Computed net spin moment per atom and density of states near the Fermi level of some crystals that contain nitrogen

Calculations with LAK in VASP give the net spin moment per atom and density of states near the Fermi level of the 8 crystals that contain nitrogen collected in the table. The geometries were not relaxed with the method used here but beforehand with PBEsol. The mean atomic mass needs no calculation of this kind, since it follows from the formula alone.

| crystal | structure | net moment per atom (μB) | DOS within 0.2 eV of the Fermi level (states/eV per atom) | mean atomic mass (u) |
|---|---|---|---|---|
| Ti3CrCN3 | Pm | 0.1 | 0.31 | 31.20 |
| Sc2CrN2O2 | P-6m2 | 0.2 | 0.12 | 28.85 |
| TaCrN2 | R-3m | 0.5 | 0.47 | 65.24 |
| CrWCN | I-4m2 | 0.6 | 0.42 | 65.46 |
| ZrCrCN | P4/mmm | 0.6 | 0.22 | 42.31 |
| NbCr2N3 | Immm | 0.7 | 0.24 | 39.82 |
| DyYN2 | P4/mmm | 1.3 | 1.14 | 69.86 |
| GdN | rock salt | 3.5 | 0.03 | 85.63 |

On the whole, the mean atomic mass is higher where the net spin moment per atom is larger, though the tendency is not without exceptions. Not every pair fits, however. For NbCr2N3 and TaCrN2 the net spin moment per atom is 0.7 μB and 0.5 μB, and the mean atomic mass is 39.82 u and 65.24 u, so the larger net spin moment per atom here goes with the lower mean atomic mass. Of all the crystals listed, GdN has the largest net spin moment per atom (3.5 μB) and Ti3CrCN3 the smallest (0.1 μB).